**Crystals of space group P3m1: maximum zone-centre phonon frequency without LO shift, elastic constant C11 and minimum optical phonon frequency from calculation**

The maximum zone-centre phonon frequency without LO shift, elastic constant C11 and minimum optical phonon frequency shown for these 11 crystals of space group P3m1 are calculated values, obtained with PET-MAD-S 1.6 in UPET 0.3.1.

| crystal | max. phonon at Γ, no LO shift (cm⁻¹) | C11 (GPa) | min. optical phonon at Γ (cm⁻¹) |
|---|---|---|---|
| Ta2WCN2 | 730.2 | 525.96 | 117 |
| HfSi2C3 | 896.6 | 357.24 | 34 |
| Ga2InB3N6 | 1240.7 | 274.48 | 59 |
| ScAlIn4N6 | 760.4 | 229.69 | 50 |
| Al5InP2N4 | 811.0 | 200.68 | 19 |
| ZnCdTeSe | 200.6 | 73.97 | 38 |
| Cu2BrCl | 253.7 | 69.20 | 19 |
| Cu2ICl | 237.3 | 68.91 | 32 |
| HfHgSbN | 694.1 | 63.64 | 33 |
| CsKHfF6 | 570.4 | 43.08 | -32 |
| Pb2SbI | 122.2 | 31.60 | 47 |

Pb2SbI has the lowest elastic constant C11 in the set, 31.60 GPa, while that of Ta2WCN2 is the highest, at 525.96 GPa. Where the maximum zone-centre phonon frequency without LO shift is higher, the elastic constant C11 is usually higher too. The rule does not hold for every pair. HfHgSbN has a higher maximum zone-centre phonon frequency without LO shift than ZnCdTeSe (694.1 cm⁻¹ against 200.6 cm⁻¹), yet a lower elastic constant C11 (63.64 GPa against 73.97 GPa). Among the 5 crystals that contain nitrogen, the mean elastic constant C11 is 258.89 GPa, compared with 107.33 GPa among the others. Where the table lists a frequency below zero, the frequency is in fact imaginary. The structure in this form is therefore not stable.